## Band gap, electron affinity and ionisation energy across films that contain tin

For 7 films that contain tin, the table gives band gap, electron affinity and ionisation energy. Everything in it was computed with vdW-DF-cx in SIESTA. For the geometries, I used structures that had already been relaxed with PBEsol, a different method.

| crystal | crystal structure | film | band gap (eV) | electron affinity (eV) | ionisation energy (eV) |
|---|---|---|---|---|---|
| SnPb4Se5(100) | I4/mmm | 4.3 Å | 1.4 | 3.28 | 4.658 |
| SnPbSeS(11-20) | R3m | 4.2 Å | 1.3 | 3.28 | 4.628 |
| RbSn3(0001) | P6_3/mmc | 10.7 Å | 0.3 | 3.05 | 3.351 |
| Cs2SnCl6(110) | Fm-3m | 3.7 Å | 3.1 | 3.77 | 6.871 |
| SnC(11-20) | wurtzite | 3.5 Å, H-capped | 3.9 | 1.60 | 5.487 |
| Cs2SnBr6(111) | Fm-3m | 12.5 Å | 1.5 | 4.53 | 6.034 |
| CdSnO3(0001) | R-3 | 15.0 Å | 1.5 | 4.87 | 6.339 |

The highest ionisation energy here belongs to Cs2SnCl6(110), at 6.871 eV. The lowest ionisation energy belongs to RbSn3(0001), at 3.351 eV. There is a general tendency for the band gap to be larger where the ionisation energy is higher, with some exceptions. CdSnO3(0001) doesn't fit that tendency. Its ionisation energy is higher than that of SnC(11-20) (6.339 eV against 5.487 eV), yet its band gap is smaller (1.5 eV against 3.9 eV).